Comparing electron affinity and surface energy across films that contain cadmium

All of the numbers in the following table come from calculations with PBEsol, run in Quantum ESPRESSO 7.5. They give the electron affinity and surface energy of 13 films that contain cadmium.

| crystal | crystal structure | film | electron affinity (eV) | surface energy (J/m²) |
|---|---|---|---|---|
| MgZn3CdSe5(100) | Imm2 | 8.2 Å | 3.98 | 0.40 |
| CdPbSe2(100) | Pmn2_1 | 6.1 Å | 4.20 | 0.58 |
| Cd5Se4S(100) | Immm | 7.9 Å | 5.02 | 0.54 |
| Zn3Cd2SeS4(11-20) | R3m | 7.9 Å | 4.07 | 0.40 |
| Cd2SeS(11-20) | R-3m | 7.8 Å | 4.99 | 0.57 |
| Cd5SeS4(11-20) | R3m | 8.3 Å | 4.36 | 0.39 |
| Zn3CdO4(11-20) | P3m1 | 6.6 Å | 4.87 | 0.85 |
| CdSnTe2(11-20) | R-3m | 4.4 Å | 4.14 | 0.22 |
| ZnCd4Se2S3(100) | Imm2 | 8.2 Å | 4.26 | 0.36 |
| CdHg2Te3(11-20) | P3m1 | 4.6 Å | 3.64 | 0.17 |
| Zn4CdSe5(11-20) | R3m | 6.1 Å | 3.87 | 0.40 |
| MgCd4Se5(100) | I-4m2 | 4.3 Å | 3.81 | 0.32 |
| ZnCd2SeS2(010) | Imm2 | 12.2 Å | 4.32 | 0.44 |

There is a clear trend between the surface energy and the electron affinity. On the whole, the crystals with a higher surface energy also show a larger electron affinity. Not every pair follows the trend, however. MgZn3CdSe5(100) has a higher surface energy than ZnCd4Se2S3(100), with 0.40 J/m² compared with 0.36 J/m², but its electron affinity of 3.98 eV is smaller than the 4.26 eV of ZnCd4Se2S3(100). The tendency also fails for CdPbSe2(100) compared with Cd5SeS4(11-20). Here CdPbSe2(100) is the crystal with the higher surface energy (0.58 J/m² versus 0.39 J/m²), and still its electron affinity is smaller, since it comes to 4.20 eV, whereas Cd5SeS4(11-20) has 4.36 eV.